Point defects in crystals that contain hafnium compared by distance to the site's neighbours, change in volume per atom and density of states near the Fermi level

The table lists distance to the site's neighbours, change in volume per atom and density of states near the Fermi level for 9 point defects in crystals that contain hafnium, all calculated at the PBE level with CP2K 2026.2.

| crystal | crystal structure | defect | mean distance to neighbours (Å) | change in volume (%) | DOS within 0.4 eV of the Fermi level (states/eV per atom) |
|---|---|---|---|---|---|
| HfAlN | Pmn2_1 | 12.5% C | 2.0115 | −0.09 | 0.2 |
| HfTiBN | R3m | 25% C | 2.2428 | 0.77 | 0.3 |
| HfN | NiAs type | 25% Zr, −3% biaxial strain in the (0001) plane | 2.2757 | 0.74 | 0.3 |
| HfTi3N4 | P4/mmm | 12.5% C | 2.1276 | 0.91 | 0.4 |
| Zr3HfTi2N6 | Amm2 | 16.7% O | 2.2930 | 0.20 | 0.4 |
| HfGe2 | Cmcm | 12.5% Bi | 2.8983 | 7.66 | 0.4 |
| HfTi4N5 | R-3m | 20% S | 2.5817 | 10.50 | 0.5 |
| Hf2Ag | I4/mmm | 25% Sc | 3.0960 | 0.00 | 0.6 |
| HfCrFe2 | P4/mmm | 25% Zr | 2.8214 | 0.33 | 1.2 |

Of all entries, HfCrFe2 with 25% Zr has the highest density of states near the Fermi level (1.2 states/eV per atom) and HfAlN with 12.5% C the lowest (0.2 states/eV per atom). Broadly, where the density of states near the Fermi level is higher, the distance to the site's neighbours is larger too. Not every pair fits. HfTi3N4 with 12.5% C has 0.4 states/eV per atom for the density of states near the Fermi level and HfN with 25% Zr has 0.3 states/eV per atom, but the distance to the site's neighbours of HfTi3N4 with 12.5% C (2.1276 Å) is smaller than that of HfN with 25% Zr (2.2757 Å). Compare HfTi4N5 with 20% S with HfGe2 with 12.5% Bi as well. The density of states near the Fermi level of HfTi4N5 with 20% S is higher (0.5 states/eV per atom vs 0.4 states/eV per atom), while the distance to the site's neighbours of HfTi4N5 with 20% S is smaller (2.5817 Å vs 2.8983 Å). Mean density of states near the Fermi level: 0.3 states/eV per atom for the 6 crystals that contain nitrogen, 0.7 states/eV per atom for all others.